The values in the table come from HSE12s calculations in the unnamed code and give the volume per atom and density of 12 crystals of two elements. Unlike the other values, the mean atomic mass follows from the formula and requires no calculation.

| crystal | structure | mean atomic mass (u) | volume per atom (Å³) | density (g/cm³) |
|---|---|---|---|---|
| BaGe2 | CdI2 type | 94.2 | 27.813 | 5.62 |
| Nb3In | P4/mmm | 98.4 | 18.679 | 8.75 |
| Zr2Ni | I4/mcm | 80.4 | 18.298 | 7.29 |
| Hf2Ni | I4/mcm | 138.6 | 18.005 | 12.78 |
| Zn2Si | antifluorite | 52.9 | 17.357 | 5.07 |
| TiAl3 | Cu3Au type | 32.2 | 15.444 | 3.46 |
| Pt2B | P4/mmm | 133.7 | 12.741 | 17.42 |
| FeNi3 | Cu3Au type | 58.0 | 11.526 | 8.35 |
| TaN | NiAs type | 97.5 | 10.428 | 15.52 |
| RuO2 | rutile | 44.4 | 10.088 | 7.30 |
| GeO2 | rutile | 34.9 | 9.081 | 6.38 |
| Ni2B | I4/mcm | 42.7 | 8.413 | 8.43 |

The density ranges from 3.46 g/cm³ for TiAl3 to 17.42 g/cm³ for Pt2B. The table shows a general tendency for the density to increase along with the mean atomic mass, although not in every case.

The tendency does not hold for BaGe2 and Ni2B. With 94.2 u against 42.7 u, BaGe2 has the higher mean atomic mass, yet its density is lower: 5.62 g/cm³ against 8.43 g/cm³. The lower density of BaGe2 compared with Ni2B comes entirely from volume. Each atom of BaGe2 occupies 27.813 Å³, each atom of Ni2B only 8.413 Å³, and this outweighs the heavier atoms of BaGe2. The mean atomic mass hardly separates Nb3In (98.4 u) from TaN (97.5 u), yet their density does: 8.75 g/cm³ against 15.52 g/cm³.